## Fermi velocity, maximum zone-centre phonon frequency without LO shift, minimum optical phonon frequency and volume per atom for a set of crystals of space group I4/mmm

The table below lists the Fermi velocity, maximum zone-centre phonon frequency without LO shift, minimum optical phonon frequency and volume per atom of 7 crystals of space group I4/mmm, all calculated with optB88-vdW in SIESTA.

| crystal | mean Fermi velocity (×10⁵ m/s) | max. phonon at Γ, no LO shift (cm⁻¹) | min. optical phonon at Γ (cm⁻¹) | volume per atom (Å³) |
|---|---|---|---|---|
| CsO2 | 1.0 | 1111.26 | 144 | 22.6 |
| SrSi2 | 5.0 | 464.08 | 165 | 28.6 |
| VSi2 | 4.9 | 387.33 | 276 | 13.1 |
| Al3Mo | 2.9 | 359.18 | 181 | 15.4 |
| TaAl3 | 3.4 | 346.17 | 152 | 16.1 |
| TaSi2 | 7.5 | 333.19 | 253 | 15.1 |
| NbSi2 | 6.6 | 314.30 | 237 | 15.2 |

The largest volume per atom in this table is that of SrSi2, 28.6 Å³, while the smallest is that of VSi2, 13.1 Å³. In most cases, a crystal whose volume per atom is larger has a lower minimum optical phonon frequency.

Compare SrSi2 with CsO2. Although SrSi2 has the larger volume per atom of the two (28.6 Å³ and 22.6 Å³), its minimum optical phonon frequency of 165 cm⁻¹ is higher than the 144 cm⁻¹ of CsO2. Look at VSi2 13.1 Å³, NbSi2 15.2 Å³, TaSi2 15.1 Å³. One element moves down its group each time, yet the volume per atom does not change in a single direction.